**Films with (110) faces: ionisation energy, electron affinity and minimum direct gap**

The table lists the ionisation energy, electron affinity and minimum direct gap of 7 films with (110) faces. All values were calculated with TPSS in VASP. The structures used here come from an earlier relaxation with PBE.

```
crystal       crystal structure    film  ionisation energy (eV)  electron affinity (eV)  minimum direct gap (eV)
RbAu(110)             CsCl type  14.8 Å                   3.465                    2.69                    0.856
GaSb(110)           zinc blende   8.8 Å                   4.539                    3.98                    0.946
NbN(110)                 I4_1md   7.2 Å                   2.676                    2.50                    0.209
HgSe(110)           zinc blende   4.4 Å                   5.429                    4.21                    1.222
Pb2TeS(110)              P4/mmm   9.5 Å                   4.400                    4.03                    0.370
SiS2(110)                 I-42d   9.5 Å                   6.845                    4.23                    2.645
V2Cd2O7(110)               C2/m  16.6 Å                   7.154                    4.53                    2.742
```

The largest electron affinity belongs to V2Cd2O7(110) (4.53 eV). The smallest electron affinity belongs to NbN(110) (2.50 eV). As a rule of thumb, a larger electron affinity comes with a higher ionisation energy in this table. Some crystals do not follow it. Pb2TeS(110) is an exception. Its electron affinity is larger than that of GaSb(110) (4.03 eV against 3.98 eV). Yet its ionisation energy is lower: 4.400 eV against 4.539 eV.